Calculations with EAM in LAMMPS provided the density and mean nearest-neighbour distance of 10 crystals of space group Pm, which are listed in the table below. The column with the mean atomic mass is derived from the formula and not from any calculation.

\begin{tabular}{lrrr}
\hline
crystal & density (g/cm³) & mean atomic mass (u) & mean nearest-neighbour distance (Å) \\
\hline
CoNi5Cu2 & 8.938 & 60 & 2.489 \\
Co9CuAg2 & 9.108 & 67 & 2.490 \\
FeCo2Ni3Pd2 & 9.553 & 70 & 2.577 \\
Co3Ni3Pd2 & 9.657 & 71 & 2.522 \\
Fe4CoNi4Pt & 10.380 & 71 & 2.497 \\
Fe2Ni3Pd3 & 9.890 & 76 & 2.556 \\
Cu4AgPt & 11.792 & 93 & 2.581 \\
Co2Pd5Pt & 12.627 & 106 & 2.639 \\
CoCuAu2Pd2 & 13.859 & 122 & 2.660 \\
AgAu & 15.039 & 152 & 2.842 \\
\hline
\end{tabular}

The mean nearest-neighbour distance ranges from 2.489 Å for CoNi5Cu2 to 2.842 Å for AgAu. The mean nearest-neighbour distance and the mean atomic mass tend to rise together: where the mean nearest-neighbour distance is larger, the mean atomic mass is mostly higher too. The comparison of FeCo2Ni3Pd2 with Co3Ni3Pd2 departs from the trend: the mean nearest-neighbour distance is 2.577 Å for FeCo2Ni3Pd2 and 2.522 Å for Co3Ni3Pd2, but the mean atomic mass is 70 u and 71 u, so FeCo2Ni3Pd2 has the lower value.